The values in the table are computed ones: the Debye temperature, density of states near the Fermi level and elastic constant C12 of 9 crystals that contain tantalum, from PBEsol runs in the unnamed plane-wave code.

```
crystal            elastic Debye temperature (K)  DOS within 0.2 eV of the Fermi level (states/eV per atom)  C12 (GPa)
Ta3VC2 (P3m1)                                458                                                      0.334     153.55
TaCrN (P4/nmm)                               576                                                      0.354     281.42
TaSi2C3 (P3m1)                               577                                                      0.397     124.21
TaV3C4 (Pm-3m)                               814                                                      0.534     128.42
TaAlRhRu (P4mm)                              388                                                      0.586     151.57
TaW3 (P4_2/mmc)                              324                                                      0.643     158.63
TiTaRu2 (Heusler)                            352                                                      0.942     211.82
Ta3Co2Cu (P4/mmm)                            293                                                      0.966     163.05
Ta3Pt (Pm-3n)                                307                                                      1.179     134.43
```

Crystals with a higher Debye temperature tend to have a lower density of states near the Fermi level, though this is not a strict rule. An example that breaks the trend is TaV3C4, which has a higher Debye temperature than Ta3VC2 (814 K and 458 K) but a density of states near the Fermi level that is higher (0.534 states/eV per atom and 0.334 states/eV per atom). Ta3Pt has the highest density of states near the Fermi level in the table, at 1.179 states/eV per atom, and Ta3VC2 has the lowest density of states near the Fermi level, at 0.334 states/eV per atom. Of the crystals in the table, 3 contain carbon. Their mean density of states near the Fermi level is 0.422 states/eV per atom, while the others have a mean of 0.778 states/eV per atom.